For 18 crystals of space group P3m1 I calculated maximum lasting d-shell moment, maximum instantaneous d-shell moment and quasiparticle mass enhancement with PBEsol+DMFT. The runs were done in w2dynamics, and the results are in the table. Structures were not relaxed at this level but taken from a PBEsol relaxation. The DMFT results are for the paramagnetic state at 600 K. The mean atomic mass is not a calculated result. It follows directly from the formula.

```
crystal    max. lasting moment of a d shell (μB)  mean atomic mass (u)  max. instantaneous moment of a d shell (μB)  mass enhancement
FeCo3Si2                                   1.006                    48                                          1.7             2.242
VW3N4                                      0.396                    82                                          1.7             1.193
NbVN2                                      0.298                    43                                          1.8             1.296
Ta3VCN3                                    0.214                    81                                          1.7             1.132
Nb3VCN3                                    0.192                    48                                          1.7             1.157
WMoSi2C4                                   0.161                    48                                          1.7             1.079
NbAlN2                                     0.143                    37                                          1.6             1.112
Ta3MoN2                                    0.138                   111                                          1.8             1.058
VW3CN3                                     0.123                    82                                          1.7             1.045
WMoN2                                      0.123                    77                                          1.8             1.070
W3MoN4                                     0.117                    88                                          1.7             1.030
HfMoSi2C4                                  0.114                    47                                          1.7             1.060
NbGaN2                                     0.114                    48                                          1.6             1.103
RuWN2                                      0.105                    78                                          1.6             1.080
HgPdS2                                     0.059                    93                                          1.0             1.060
TiTa3N2                                    0.043                   103                                          1.5             1.040
AuPd2Sn                                    0.016                   132                                          0.6             1.029
Ta3NbN2                                    0.000                   111                                          1.7             1.026
```

The quasiparticle mass enhancement of FeCo3Si2 is the largest in the set (2.242), and that of Ta3NbN2 is the smallest (1.026). As a rule, quasiparticle mass enhancement and maximum lasting d-shell moment go up together here: a larger quasiparticle mass enhancement mostly comes with a larger maximum lasting d-shell moment. The tendency breaks for RuWN2 and Ta3MoN2. Although the quasiparticle mass enhancement of RuWN2 (1.080) is larger than that of Ta3MoN2 (1.058), the maximum lasting d-shell moment of RuWN2 (0.105 μB) is smaller than that of Ta3MoN2 (0.138 μB). Splitting the table, the 3 crystals that contain silicon average 1.460 in quasiparticle mass enhancement, against 1.095 for all others.